### Films with (101) faces that contain oxygen, calculated mean nearest-neighbour distance and band gap

For 11 films with (101) faces that contain oxygen, the mean nearest-neighbour distance and band gap were calculated with LDA. The calculations were run in CP2K, and the results are collected in the table.

| crystal | crystal structure | film | mean nearest-neighbour distance (Å) | band gap (eV) |
|---|---|---|---|---|
| Bi2SeO2(101) | I4/mmm | 11.1 Å | 2.35 | 1.22 |
| ZrO2(101) | P4_2/nmc | 11.8 Å | 2.07 | 3.58 |
| Cu3SeO2(101) | – | 8 Å, Se at the surface | 1.96 | 0.00 |
| Ge3Se2O4(101) | – | 7 Å, Se at the surface | 1.95 | 0.67 |
| Cu3SO2(101) | – | 8 Å, S at the surface | 1.93 | 0.00 |
| Ge3S2O4(101) | – | 7 Å, S at the surface | 1.93 | 1.11 |
| Ti2SeO3(101) | – | 10 Å, Se at the surface | 1.92 | 0.85 |
| Ti2SO3(101) | – | 10 Å, S at the surface | 1.89 | 1.49 |
| CuO(101) | – | 8 Å, O at the surface | 1.85 | 0.00 |
| TiO2(101) | – | 10 Å, O at the surface | 1.82 | 2.04 |
| GeO2(101) | – | 7 Å, O at the surface | 1.76 | 2.55 |

In this table, band gap and mean nearest-neighbour distance do not appear to be related in any clear way. The 3 crystals that contain copper have a mean band gap of 0.00 eV, the others one of 1.69 eV.